### Calculated longitudinal speed of sound, bulk modulus, minimum optical phonon frequency and Debye temperature: crystals of space group Amm2

Each row holds one of 19 crystals of space group Amm2. The columns give longitudinal speed of sound, bulk modulus, minimum optical phonon frequency and Debye temperature. The values come from calculations with PET-OMat-S in UPET 0.3.1.

| crystal | longitudinal speed of sound (km/s) | bulk modulus (GPa) | min. optical phonon at Γ (cm⁻¹) | elastic Debye temperature (K) |
|---|---|---|---|---|
| VCr3B3C | 9.517 | 296.84 | 215.92 | 923.63 |
| Ti6BC3 | 8.525 | 189.01 | 215.70 | 765.53 |
| Ti3VSi8 | 7.897 | 135.60 | 174.81 | 642.71 |
| Ta2NbCN2 | 6.666 | 291.55 | 161.85 | 554.20 |
| Co9Ag | 5.349 | 161.55 | 121.91 | 422.82 |
| TaCo4Ni2Mo | 5.822 | 228.31 | 108.88 | 459.61 |
| ZrTiPdSi3 | 5.884 | 124.63 | 108.23 | 407.69 |
| Co5RuW2 | 5.777 | 257.28 | 102.38 | 465.16 |
| TaW2MoP4 | 6.052 | 213.04 | 97.73 | 474.89 |
| Hf3Ti2NbN6 | 6.504 | 257.70 | 94.39 | 535.38 |
| NbWSi4 | 6.009 | 172.09 | 93.35 | 427.07 |
| MnFeNi9Pt | 5.505 | 187.99 | 87.82 | 434.42 |
| TiNbAl3PtRu4 | 5.944 | 202.80 | 85.43 | 435.62 |
| Ca2AuGe | 3.626 | 43.98 | 76.93 | 230.25 |
| MgZn2CdS4 | 5.052 | 60.72 | 56.62 | 307.77 |
| Pd5IrSi2Ge | 4.666 | 167.95 | 52.08 | 287.69 |
| ScNbGe2 | 4.928 | 108.82 | 51.39 | 300.19 |
| Zn2CdNiO4 | 4.888 | 103.09 | 42.02 | 269.15 |
| Zn2Cd2TeSeS2 | 3.947 | 49.75 | 40.95 | 228.55 |

The table shows a tendency. As the Debye temperature grows, the minimum optical phonon frequency mostly grows as well. Compare Hf3Ti2NbN6 with Co9Ag. The Debye temperature of Hf3Ti2NbN6 is higher: 535.38 K against 422.82 K. The minimum optical phonon frequency of Hf3Ti2NbN6 is lower: 94.39 cm⁻¹ against 121.91 cm⁻¹. The comparison of TiNbAl3PtRu4 with ZrTiPdSi3 gives one more exception. The Debye temperature is 435.62 K for TiNbAl3PtRu4 and 407.69 K for ZrTiPdSi3, so TiNbAl3PtRu4 has the higher value. The minimum optical phonon frequency is 85.43 cm⁻¹ for TiNbAl3PtRu4 and 108.23 cm⁻¹ for ZrTiPdSi3, which makes it lower for TiNbAl3PtRu4. The 3 crystals that contain carbon have a mean minimum optical phonon frequency of 197.82 cm⁻¹. For the others the mean is 87.18 cm⁻¹.